Point defects in crystals that contain silicon: maximum gap near the Fermi level and distance to the site's neighbours

This table covers 8 point defects in crystals that contain silicon. Listed are maximum gap near the Fermi level and distance to the site's neighbours, calculated at the PBEsol level with VASP 6.6.1.

\begin{tabular}{lrrrr}
\hline
crystal & crystal structure & defect & max. gap near the Fermi level (eV) & mean distance to neighbours (Å) \\
\hline
Si3N4 & P6\_3/m & 16.7\% Ga & 4.0 & 1.861 \\
SiO2 & P3\_221 & 5.56\% F & 3.3 & 2.086 \\
SiGeO4 & P2\_1/c & 25\% In & 2.4 & 2.060 \\
Zn2SiSnN4 & Pc & 25\% Al & 1.4 & 1.897 \\
SiC & P6\_3mc & B-doped, −1.6\% biaxial strain in the (0001) plane, cell of 32 atoms & 1.2 & 1.929 \\
Os2Si3 & Pbcn & Ge-doped, cell of 40 atoms & 0.8 & 2.665 \\
Si & diamond & 1.85\% P & 0.4 & 2.350 \\
Si3Ge5 & P-43m & As-doped, cell of 32 atoms & 0.2 & 2.506 \\
\hline
\end{tabular}

At the top of the distance to the site's neighbours range is Ge-doped Os2Si3 with 2.665 Å. At the bottom is Si3N4 with 16.7% Ga with 1.861 Å. In most pairs of crystals, the one with the larger maximum gap near the Fermi level has the smaller distance to the site's neighbours. SiO2 with 5.56% F and Zn2SiSnN4 with 25% Al run against this tendency. SiO2 with 5.56% F has the larger maximum gap near the Fermi level, 3.3 eV against 1.4 eV, yet its distance to the site's neighbours is larger: 2.086 Å against 1.897 Å.